**Calculated formation energy, mean nearest-neighbour distance and maximum zone-centre phonon frequency without LO shift of crystals of space group Pmmn**

For each of 15 crystals of space group Pmmn, formation energy, mean nearest-neighbour distance and maximum zone-centre phonon frequency without LO shift are given. These were obtained with MACE-MPA-0, run in MACE.

\begin{tabular}{lrrr}
\hline
crystal & formation energy (eV/atom) & mean nearest-neighbour distance (Å) & max. phonon at Γ, no LO shift (cm⁻¹) \\
\hline
InBO3 & -2.06 & 1.500 & 1481.5 \\
Nb2O5 & -2.74 & 1.886 & 930.7 \\
HfNbO4 & -3.08 & 2.051 & 669.1 \\
HfVN2 & -1.34 & 2.151 & 548.8 \\
MgCdO2 & -1.93 & 2.167 & 482.7 \\
Ti2SiC & -0.59 & 2.178 & 628.2 \\
Nb2SiC & -0.39 & 2.253 & 528.0 \\
Pd4SiGe & -0.47 & 2.484 & 333.9 \\
TiNi2Ge & -0.51 & 2.508 & 271.8 \\
TiTaSiGe & -0.33 & 2.586 & 372.3 \\
TiAgPd2 & -0.42 & 2.784 & 215.5 \\
InPtSn & -0.50 & 2.799 & 154.2 \\
Hg2SeS & -0.01 & 2.800 & 192.4 \\
Sn2SeS & -0.42 & 2.936 & 183.5 \\
In3Sn & 0.02 & 3.321 & 96.6 \\
\hline
\end{tabular}

A tendency is seen: as the mean nearest-neighbour distance rises, the formation energy mostly rises with it. Compare InPtSn (mean nearest-neighbour distance 2.799 Å, formation energy -0.50 eV/atom) with Nb2SiC (mean nearest-neighbour distance 2.253 Å, formation energy -0.39 eV/atom). InPtSn has the larger mean nearest-neighbour distance, yet the lower formation energy. A close match in mean nearest-neighbour distance is found for MgCdO2 and Ti2SiC, at 2.167 Å and 2.178 Å. In formation energy they are clearly apart, at -1.93 eV/atom and -0.59 eV/atom.